The table lists the density of states near the Fermi level and defect formation energy of 10 point defects in crystals that contain barium, calculated with r2SCAN in VASP 6.6.1.

| crystal | crystal structure | defect | DOS within 0.4 eV of the Fermi level (states/eV per atom) | defect formation energy (eV) |
|---|---|---|---|---|
| Ba3TiTa2O9 | P-3m1 | Ti-on-Ta antisite, cell of 45 atoms | 0.25 | -1.6 |
| BaSr3 | Fm-3m | Ba-on-Sr antisite (next to 4 Ba and 4 Sr), cell of 32 atoms | 1.40 | 0.0 |
| BaCuAs | P6_3/mmc | Cu vacancy, cell of 23 atoms | 0.21 | 0.4 |
| Ba6NO3F2 | C2/m | Ba vacancy (site 2 of 2), cell of 35 atoms | 0.14 | 0.7 |
| BaAl2 | cubic Laves | Al vacancy, cell of 23 atoms | 0.49 | 0.9 |
| BaAlGe | P-6m2 | Al vacancy, cell of 23 atoms | 0.49 | 1.1 |
| Ba3Zn2Au2P4 | P-3m1 | P-on-Au antisite, cell of 33 atoms | 0.16 | 1.2 |
| BaPtSi3 | I4mm | Pt vacancy, cell of 24 atoms | 0.31 | 3.4 |
| BaCoO3 | P6_3/mmc | Co vacancy, cell of 29 atoms | 0.38 | 5.5 |
| Ba2MoO4 | I4/mmm | B interstitial, cell of 36 atoms | 0.36 | 7.2 |

Of all entries, the density of states near the Fermi level is highest for the Ba-on-Sr antisite in BaSr3, at 1.40 states/eV per atom, and lowest for the Ba vacancy in Ba6NO3F2, at 0.14 states/eV per atom. No clear relation between defect formation energy and density of states near the Fermi level is evident in this table. The defect energies refer to neutral defects and to atoms exchanged with the pure elements.